What the table holds is the electron affinity and minimum direct gap of 11 films with (100) faces that contain sulfur, and every value comes from an HSE06 calculation run in the unnamed plane-wave code.

| crystal | crystal structure | film | electron affinity (eV) | minimum direct gap (eV) |
|---|---|---|---|---|
| Ag2SnSeS2(100) | Cmc2_1 | 18.3 Å | 4.321 | 1.6 |
| CdAg2SiS4(100) | I-42m | 13.8 Å | 4.943 | 1.7 |
| Cd3Hg2SeS4(100) | I-4m2 | 8.3 Å | 4.324 | 1.8 |
| AlCu2BS4(100) | I-4 | 10.1 Å | 4.477 | 1.9 |
| Cu2GeSe2S(100) | Cmc2_1 | 5.8 Å | 3.977 | 2.1 |
| Bi2SO2(100) | Pnnm | 5.7 Å | 3.737 | 2.3 |
| Mg2InCuS4(100) | I-42m | 14.0 Å | 3.492 | 2.5 |
| Mg2AlAgS4(100) | I-42m | 5.7 Å | 4.208 | 2.7 |
| Ba2SrS3(100) | Immm | 11.0 Å | 1.636 | 2.7 |
| Mg2ZnSe2S(100) | Cmc2_1 | 18.5 Å | 3.107 | 3.6 |
| Mg2CdSeS2(100) | Cmc2_1 | 6.2 Å | 3.042 | 3.7 |

- There's a trend here: go to a larger electron affinity and the minimum direct gap tends to be smaller.
- One exception is AlCu2BS4(100) against Ag2SnSeS2(100): AlCu2BS4(100) has the larger electron affinity (4.477 eV against 4.321 eV), yet its minimum direct gap is larger, 1.9 eV against 1.6 eV.
- Here's one grouping: 4 crystals that contain magnesium, with a mean minimum direct gap of 3.1 eV, and the others, with a mean of 2.0 eV.
- If we look down the minimum direct gap column, Mg2CdSeS2(100) has the largest minimum direct gap, 3.7 eV, while Ag2SnSeS2(100) has the smallest minimum direct gap, 1.6 eV.